A table of crystals of space group Fm-3m that contain oxygen with band gaps

We ran LAK in VASP 6.6.1 on 15 crystals of space group Fm-3m that contain oxygen. What came out is the band gaps you see in the table. The structures weren't relaxed with the same method. That was done beforehand with PBE. The mean atomic mass isn't a calculated result. It follows straight from the formula.

```
crystal,mean atomic mass (u),band gap (eV)
Sr2MgIrO6,49,0.00
ZrNbPb2O6,69,0.00
Ba2FeMoO6,52,0.00
AlPb2BiO6,75,0.26
Sr2HfSnO6,57,4.86
Ba2TaBiO6,76,3.33
ReWO6,58,0.00
Y2ScAlO6,35,3.12
K2TaNbO6,45,2.33
Ba2SrIrO6,65,0.84
BaSrTi2O6,42,2.28
CsLiTa2O6,60,2.71
Sr2SnPbO6,60,0.50
Ba2TlReO6,76,0.52
ZrHfPb2O6,78,2.94
```

The mean atomic mass doesn't tell you much about the band gap here. They aren't related in any clear way.